This table gives effective electron mass and minimum direct gap for 9 crystals of three elements, all values calculated with LDA in SIESTA 5.4.2. Structures had previously been relaxed with rVV10.

```json
[
  {"crystal": "SrSnBr4 (P4/nmm)", "electron mass (mₑ)": 0.53, "minimum direct gap (eV)": 2.602},
  {"crystal": "WMo3O12 (Pm)", "electron mass (mₑ)": 0.91, "minimum direct gap (eV)": 2.214},
  {"crystal": "SnPbBr4 (P4/nmm)", "electron mass (mₑ)": 0.34, "minimum direct gap (eV)": 1.488},
  {"crystal": "GeSnBr4 (P4/nmm)", "electron mass (mₑ)": 0.32, "minimum direct gap (eV)": 1.307},
  {"crystal": "ScBN2 (Pmma)", "electron mass (mₑ)": 0.32, "minimum direct gap (eV)": 1.098},
  {"crystal": "Ge2SeS (Amm2)", "electron mass (mₑ)": 0.25, "minimum direct gap (eV)": 0.819},
  {"crystal": "AlB5As6 (P-62m)", "electron mass (mₑ)": 0.34, "minimum direct gap (eV)": 0.681},
  {"crystal": "AlB5P6 (P-62m)", "electron mass (mₑ)": 0.29, "minimum direct gap (eV)": 0.595},
  {"crystal": "InBN2 (Pmma)", "electron mass (mₑ)": 0.21, "minimum direct gap (eV)": 0.338}
]
```

The effective electron mass broadly follows the minimum direct gap: crystals whose minimum direct gap is larger mostly have a larger effective electron mass. GeSnBr4 departs from this: its minimum direct gap is larger than that of AlB5As6 (1.307 eV against 0.681 eV), yet its effective electron mass is smaller (0.32 mₑ against 0.34 mₑ). Of the crystals listed, WMo3O12 has the largest effective electron mass (0.91 mₑ) and InBN2 the smallest effective electron mass (0.21 mₑ).